### Point defects in crystals that contain oxygen compared by change in volume per atom, distance to the site's neighbours and maximum gap near the Fermi level

Using the unnamed code, the change in volume per atom, distance to the site's neighbours and maximum gap near the Fermi level of 8 point defects in crystals that contain oxygen were calculated with r2SCAN. The results are set out in the table below.

```
crystal     crystal structure                      defect  change in volume (%)  mean distance to neighbours (Å)  max. gap near the Fermi level (eV)
Sr3SiO                   Pnma  Ge-doped, cell of 40 atoms                   0.1                            3.377                                 0.6
SnO2                 P4_2/mnm  Cl-doped, cell of 48 atoms                   3.2                            2.433                                 1.4
CaMo2PbO8                 I-4                    3.12% Cl                   2.5                            2.389                                 1.8
LaYGeO5                    Pc  As-doped, cell of 32 atoms                   5.6                            2.266                                 2.0
NiO                      R-3m  Mn-doped, cell of 28 atoms                   1.2                            2.136                                 1.6
Si3SnO8                  Immm                    8.33% Ga                   1.8                            1.951                                 4.4
Al2Ga2GeO8               C2/m   N-doped, cell of 26 atoms                   0.9                            1.924                                 2.1
BaO2                   I4/mmm   B-doped, cell of 24 atoms                   3.7                            1.294                                 2.2
```

Looking down the column for maximum gap near the Fermi level, we find the largest value for Si3SnO8 with 8.33% Ga (4.4 eV) and the smallest for Ge-doped Sr3SiO (0.6 eV). As a rule, though not always, the crystals whose maximum gap near the Fermi level is larger are those whose distance to the site's neighbours is smaller. Not every pair fits, however. For CaMo2PbO8 with 3.12% Cl and Mn-doped NiO the maximum gap near the Fermi level is 1.8 eV and 1.6 eV, and the distance to the site's neighbours is 2.389 Å and 2.136 Å, so the larger maximum gap near the Fermi level here goes with the larger distance to the site's neighbours.